Mean nearest-neighbour distance and density of states near the Fermi level for a set of films with (110) faces

We computed the mean nearest-neighbour distance and density of states near the Fermi level of 16 films with (110) faces with PBE in CP2K 2026.2. The values are listed below.

\begin{tabular}{lrrrr}
\hline
crystal & crystal structure & film & mean nearest-neighbour distance (Å) & DOS within 0.2 eV of the Fermi level (states/eV per atom) \\
\hline
ScAg(110) & CsCl type & 7.2 Å & 2.90 & 1.245 \\
WMo(110) & – & 9 Å, W at the surface & 2.70 & 0.724 \\
Nb(110) & bcc & 4.7 Å & 2.70 & 1.380 \\
Pt(110) & fcc & 7.0 Å & 2.69 & 1.968 \\
Mo(110) & bcc & 11.1 Å & 2.67 & 0.817 \\
TaNbMo2(110) & Heusler & 4.5 Å & 2.65 & 1.422 \\
TiRu2W(110) & P4/mmm & 8.4 Å & 2.61 & 0.918 \\
AlRu(110) & CsCl type & 8.4 Å & 2.59 & 0.885 \\
Ru(110) & fcc & 5.3 Å & 2.58 & 1.442 \\
WSiGe(110) & – & 12 Å, Ge at the surface & 2.56 & 0.612 \\
BaNi2As2(110) & C2/m & 11.8 Å & 2.50 & 0.614 \\
AlCo2Ge(110) & – & 8 Å, Ge at the surface & 2.45 & 0.621 \\
CoNi2RuSi4(110) & – & 8 Å, Co at the surface & 2.40 & 0.508 \\
NiPtSi(110) & I-4m2 & 5.9 Å & 2.37 & 0.312 \\
ZrN(110) & rock salt & 4.8 Å & 2.24 & 0.593 \\
NbC(110) & zinc blende & 10.2 Å & 2.06 & 0.468 \\
\hline
\end{tabular}

Looking down the table, one sees that the mean nearest-neighbour distance mostly follows the density of states near the Fermi level: crystals with a higher density of states near the Fermi level usually have a larger mean nearest-neighbour distance. Ru(110) is an exception to this trend: its density of states near the Fermi level is higher than that of WMo(110) (1.442 states/eV per atom against 0.724 states/eV per atom), yet its mean nearest-neighbour distance is smaller (2.58 Å against 2.70 Å).

The mean density of states near the Fermi level is 0.477 states/eV per atom for the 3 crystals that contain silicon and 1.007 states/eV per atom for all other entries. Among the crystals in the table, Pt(110) has the highest density of states near the Fermi level (1.968 states/eV per atom) and NiPtSi(110) has the lowest density of states near the Fermi level (0.312 states/eV per atom).